Calculated values, r2SCAN in the unnamed code: bulk modulus and longitudinal speed of sound for 13 crystals of the CsCl type, one row per crystal. Unlike the other columns, the mean atomic mass is not computed but read off the formula.

| crystal | bulk modulus (GPa) | longitudinal speed of sound (km/s) | mean atomic mass (u) |
|---|---|---|---|
| AlIr | 252 | 5.411 | 110 |
| TiRu | 230 | 6.737 | 74 |
| AlRh | 215 | 6.601 | 65 |
| AlCo | 199 | 7.710 | 43 |
| NiGe | 151 | 4.386 | 66 |
| ScCu | 96 | 5.394 | 54 |
| ScAg | 89 | 4.583 | 76 |
| LuAg | 82 | 3.498 | 141 |
| ScCd | 73 | 4.537 | 79 |
| CaPd | 61 | 3.990 | 73 |
| LaIn | 51 | 3.447 | 127 |
| CaAg | 40 | 3.560 | 74 |
| SrCd | 27 | 3.131 | 100 |

- I see a tendency for the longitudinal speed of sound to be higher where the bulk modulus is higher.
- One exception is AlIr: its bulk modulus is higher than that of AlCo (252 GPa against 199 GPa), yet its longitudinal speed of sound is lower (5.411 km/s against 7.710 km/s).
- The same kind of break shows up for NiGe and ScAg. With 151 GPa, NiGe has a higher bulk modulus than ScAg with 89 GPa, but NiGe ends up with the lower longitudinal speed of sound, 4.386 km/s versus 4.583 km/s.
- AlCo has the highest longitudinal speed of sound in the table (7.710 km/s), and SrCd has the lowest longitudinal speed of sound (3.131 km/s).